### Estimated Vickers hardness, elastic constant C33, formation energy and longitudinal speed of sound across crystals that contain indium

We calculate the estimated Vickers hardness, elastic constant C33, formation energy and longitudinal speed of sound of 9 crystals that contain indium with PBEsol in the unnamed code and collect the values in the table below.

| crystal | structure | estimated Vickers hardness (GPa) | C33 (GPa) | formation energy (eV/atom) | longitudinal speed of sound (km/s) |
|---|---|---|---|---|---|
| In5Sb3P2 | R3m | 3.4 | 94 | -0.07 | 3.826 |
| GaIn3N4 | R3m | 8.7 | 280 | -0.08 | 5.718 |
| In7Sb2As4P | R3m | 3.5 | 96 | -0.13 | 3.878 |
| AlGa2In3As6 | P31m | 4.7 | 128 | -0.24 | 4.421 |
| AlGaIn4P6 | P3m1 | 5.3 | 147 | -0.27 | 5.228 |
| Al3In2AsP4 | R3m | 5.7 | 143 | -0.39 | 5.826 |
| AlGa3In2N6 | P31m | 12.9 | 323 | -0.50 | 6.810 |
| Al2GaIn2N5 | R3m | 11.8 | 355 | -0.59 | 6.949 |
| Al3GaInN5 | R3m | 14.1 | 397 | -0.91 | 7.975 |

In5Sb3P2 has the highest formation energy in the table, -0.07 eV/atom, and Al3GaInN5 the lowest, -0.91 eV/atom. A higher formation energy tends to go with a lower longitudinal speed of sound. GaIn3N4 and AlGa2In3As6 go against this tendency: GaIn3N4 has the higher formation energy (-0.08 eV/atom against -0.24 eV/atom), yet its longitudinal speed of sound is higher (5.718 km/s against 4.421 km/s). Averaged over the 6 crystals that contain aluminium, the formation energy is -0.48 eV/atom. The remaining crystals average -0.09 eV/atom.